This table collects volume per atom and density for 13 elemental crystals, each calculated with BLYP+D3(BJ) in VASP.

| crystal | structure | volume per atom (Å³) | density (g/cm³) |
|---|---|---|---|
| Zr | hcp | 21.83 | 6.94 |
| Re | hcp | 14.87 | 20.79 |
| Sb | hcp | 26.87 | 7.53 |
| Hf | fcc | 21.33 | 13.89 |
| Sb | R-3m | 30.36 | 6.66 |
| Cs | I4/mmm | 105.64 | 2.09 |
| W | fcc | 16.16 | 18.89 |
| I | Fmmm | 37.60 | 5.60 |
| Ta | bcc | 17.55 | 17.12 |
| Ba | Pm-3m | 57.04 | 4.00 |
| Ge | diamond | 23.53 | 5.13 |
| Cu | fcc | 11.16 | 9.46 |
| V | bcc | 12.34 | 6.86 |

Of all entries, Cs has the largest volume per atom (105.64 Å³) and Cu the smallest (11.16 Å³). Crystals with a larger volume per atom mostly have a lower density. Compare Hf with V. Hf has the larger volume per atom, 21.33 Å³ against 12.34 Å³, and still its density of 13.89 g/cm³ is higher than the 6.86 g/cm³ of V. Heavier atoms account for the difference. With a mean atomic mass of 178.49 u against 50.94 u for V, Hf ends up denser, although each of its atoms occupies more volume. Another case runs against the tendency. The volume per atom of W (16.16 Å³) is larger than that of Cu (11.16 Å³), whereas the density of W (18.89 g/cm³) is higher than the density of Cu (9.46 g/cm³). The higher density of W comes entirely from its heavier atoms. Their mean mass is 183.84 u, compared with 63.55 u for Cu, and this outweighs the larger volume per atom of W.